### Calculated density of states near the Fermi level, band gap and bulk modulus of crystals that contain hafnium

The following table summarises density of states near the Fermi level, band gap and bulk modulus for 15 crystals that contain hafnium. The values were computed in VASP 6.6.1 at the PBE level.

| crystal | DOS within 0.2 eV of the Fermi level (states/eV per atom) | band gap (eV) | bulk modulus (GPa) |
|---|---|---|---|
| Hf2Co (antifluorite) | 0.88 | 0.00 | 125 |
| ZrHfB2 (P4/mmm) | 0.57 | 0.00 | 167 |
| HfWC2 (P4/mmm) | 0.36 | 0.00 | 301 |
| Zr2HfN3 (Immm) | 0.33 | 0.00 | 255 |
| HfVCN (P4/mmm) | 0.66 | 0.00 | 254 |
| HfMoCN (P3m1) | 0.37 | 0.00 | 279 |
| Zr3Hf (Cu3Au type) | 1.49 | 0.00 | 94 |
| HfTaNbC3 (I4mm) | 0.32 | 0.00 | 288 |
| Hf2NiRu (P4/mmm) | 0.73 | 0.00 | 172 |
| HfMoC (P3m1) | 0.65 | 0.00 | 210 |
| HfTaNb2C4 (Cmmm) | 0.33 | 0.00 | 292 |
| ZrHfN2 (P4/mmm) | 0.32 | 0.00 | 260 |
| Hf4CN3 (Pm-3m) | 0.26 | 0.00 | 265 |
| HfSiN2 (P4/mmm) | 0.40 | 0.00 | 199 |
| HfWO4 (P4/mmm) | 0.78 | 0.00 | 274 |

For HfWC2, a bulk modulus of 301 GPa is obtained, the highest in the table. The lowest, 94 GPa, is obtained for Zr3Hf. The density of states near the Fermi level and the bulk modulus tend to move in opposite directions, a higher density of states near the Fermi level usually being accompanied by a lower bulk modulus. The tendency does not hold for HfWC2 compared with Hf4CN3. With density of states near the Fermi level values of 0.36 states/eV per atom and 0.26 states/eV per atom, their bulk moduli are 301 GPa and 265 GPa, so the bulk modulus of HfWC2 is higher.

It should be kept in mind that some of these crystals are known only from calculations. Whether all of them can be made is not shown here.